**Films with (100) faces, calculated minimum direct gap, surface energy and ionisation energy**

For 10 films with (100) faces, minimum direct gap, surface energy and ionisation energy were calculated with PBEsol using GPAW. The results are listed below.

| crystal | crystal structure | film | minimum direct gap (eV) | surface energy (J/m²) | ionisation energy (eV) |
|---|---|---|---|---|---|
| Al2BSbAs2(100) | Imm2 | 7.8 Å | 0.680 | 0.8 | 5.267 |
| Ag2Se(100) | Cmcm | 6.9 Å | 1.292 | 0.4 | 5.222 |
| Mg2Zn3Te5(100) | Imm2 | 6.6 Å | 1.837 | 0.4 | 5.389 |
| CdO(100) | P4_2/mnm | 9.2 Å | 0.325 | 0.5 | 5.617 |
| HfTiO4(100) | Pmn2_1 | 7.8 Å | 3.954 | 0.5 | 7.411 |
| IrSbTe(100) | Pca2_1 | 6.4 Å | 0.546 | 1.1 | 4.894 |
| NaInTeSe(100) | C2/m | 4.0 Å | 2.303 | 0.2 | 5.780 |
| SnPb2Se3(100) | I4/mmm | 8.6 Å | 0.741 | 0.3 | 4.547 |
| Zn5Te4Se(100) | I-4 | 9.5 Å | 1.342 | 0.6 | 5.268 |
| BaClF(100) | P4/nmm | 8.7 Å | 5.208 | 0.4 | 6.361 |

In most pairs of crystals, the one with the larger minimum direct gap also has the higher ionisation energy. Ag2Se(100) and CdO(100) do not fit this pattern. Minimum direct gap is larger for Ag2Se(100) (1.292 eV against 0.325 eV), while its ionisation energy is lower (5.222 eV against 5.617 eV).